## Fermi velocity and density of states near the Fermi level across crystals that contain sulfur

For 7 crystals that contain sulfur, the table gives the Fermi velocity and density of states near the Fermi level as PBEsol calculations in Quantum ESPRESSO yield them. All calculations start from structures that PBE had already relaxed. The formula alone determines the mean atomic mass, so this column is not a calculated result.

| crystal | structure | mean atomic mass (u) | mean Fermi velocity (×10⁵ m/s) | DOS within 0.2 eV of the Fermi level (states/eV per atom) |
|---|---|---|---|---|
| YZrS2 | R-3m | 61 | 7.2 | 0.483 |
| NaInS | P4/mmm | 57 | 6.2 | 0.327 |
| Hg2TeS | P4/mmm | 140 | 6.5 | 0.505 |
| Hg2SeS | R-3m | 128 | 5.2 | 0.523 |
| TiS | NiAs type | 40 | 2.7 | 0.606 |
| TiS | zinc blende | 40 | 2.5 | 1.384 |
| Hf2SN | P4/mmm | 101 | 8.1 | 0.513 |

Of all entries, Hf2SN shows the highest Fermi velocity (8.1 ×10⁵ m/s), while TiS (zinc blende) shows the lowest (2.5 ×10⁵ m/s). As a rule, the crystals with the higher Fermi velocity show the lower density of states near the Fermi level. Hf2SN and NaInS run against this trend: Hf2SN has the higher Fermi velocity (8.1 ×10⁵ m/s against 6.2 ×10⁵ m/s), yet its density of states near the Fermi level is higher, 0.513 states/eV per atom against 0.327 states/eV per atom.